Here are calculated values for 7 crystals that contain barium, covering mean nearest-neighbour distance, Fermi velocity and band gap, obtained with PBE+D3(BJ) using VASP. Unlike the other columns, the mean atomic mass is simply worked out from the formula.

| crystal | structure | mean atomic mass (u) | mean nearest-neighbour distance (Å) | mean Fermi velocity (×10⁵ m/s) | band gap (eV) |
|---|---|---|---|---|---|
| BaAu2 | P6/mmm | 177.09 | 3.0179 | 7.12 | 0.000 |
| BaZn | CsCl type | 101.36 | 3.4817 | 6.24 | 0.000 |
| BaSi2 | P6/mmm | 64.50 | 2.7174 | 5.55 | 0.000 |
| Ba2P | R-3m | 101.88 | 3.1498 | 3.06 | 0.000 |
| Ba2N | R-3m | 96.22 | 2.7332 | 2.77 | 0.000 |
| BaGeAs2 | P3m1 | 89.95 | 2.5812 | 2.25 | 0.000 |
| Ba2C | R-3m | 95.56 | 2.8105 | 1.64 | 0.000 |

On the whole, a larger mean nearest-neighbour distance goes along with a higher mean atomic mass in this set. One pair that goes against the trend is BaZn and BaAu2. The mean nearest-neighbour distance is 3.4817 Å for BaZn and 3.0179 Å for BaAu2, while the mean atomic mass is 101.36 u and 177.09 u, so the mean atomic mass of BaZn is lower despite its larger mean nearest-neighbour distance. Of all the entries, BaZn shows the largest mean nearest-neighbour distance (3.4817 Å) and BaGeAs2 the smallest (2.5812 Å).